**Films that contain zinc and their band gap, electron affinity, mean nearest-neighbour distance and surface energy**

We report the band gap, electron affinity, mean nearest-neighbour distance and surface energy of 13 films that contain zinc. The values were obtained from PBEsol calculations in VASP.

| crystal | crystal structure | film | band gap (eV) | electron affinity (eV) | mean nearest-neighbour distance (Å) | surface energy (J/m²) |
|---|---|---|---|---|---|---|
| Zn2Te3O8(001) | C2/c | 17.3 Å | 3.267 | 2.59 | 1.922 | 0.4 |
| ZnS(001) | P4_2/mnm | 3.8 Å | 3.297 | 3.18 | 2.190 | 0.5 |
| Zn5Se2S3(11-20) | R3m | 3.9 Å | 2.811 | 3.20 | 2.277 | 0.4 |
| LaZnAgAs2(11-20) | P3m1 | 8.6 Å | 0.715 | 3.24 | 2.603 | 0.8 |
| ZnTe(11-20) | wurtzite | 10.7 Å | 1.952 | 3.33 | 2.589 | 0.3 |
| MgZn2SeS2(11-20) | P3m1 | 7.8 Å | 2.483 | 3.56 | 2.315 | 0.5 |
| MgZnSeS(11-20) | P3m1 | 10.0 Å | 2.462 | 3.56 | 2.375 | 0.4 |
| Zn4HgTe5(11-20) | R3m | 6.5 Å | 1.440 | 3.72 | 2.608 | 0.3 |
| MgZn2CdS4(010) | Cm | 7.8 Å | 2.515 | 3.73 | 2.316 | 0.5 |
| Zn2SO(010) | Cm | 5.2 Å | 2.180 | 4.01 | 1.993 | 0.6 |
| ZnSiN2(11-20) | R-3m | 7.1 Å | 0.265 | 4.34 | 1.900 | 2.4 |
| InGaZnO4(11-20) | R3m | 8.3 Å | 1.364 | 4.74 | 1.946 | 1.1 |
| ZnIn2Se4(101) | I-42m | 5.1 Å | 1.389 | 4.81 | 2.516 | 0.3 |

The largest electron affinity in the table belongs to ZnIn2Se4(101), at 4.81 eV, and the smallest electron affinity to Zn2Te3O8(001), at 2.59 eV. Crystals with a larger electron affinity tend to have a smaller band gap.

The tendency does not hold for MgZn2CdS4(010) and LaZnAgAs2(11-20). Although MgZn2CdS4(010) has a larger electron affinity, 3.73 eV compared with 3.24 eV, its band gap of 2.515 eV is larger than the 0.715 eV of LaZnAgAs2(11-20). Zn5Se2S3(11-20) and LaZnAgAs2(11-20) match closely in electron affinity (3.20 eV, 3.24 eV) but not in band gap (2.811 eV, 0.715 eV). Separating the 3 crystals that contain tellurium from the rest gives mean electron affinity values of 3.21 eV and 3.84 eV, respectively.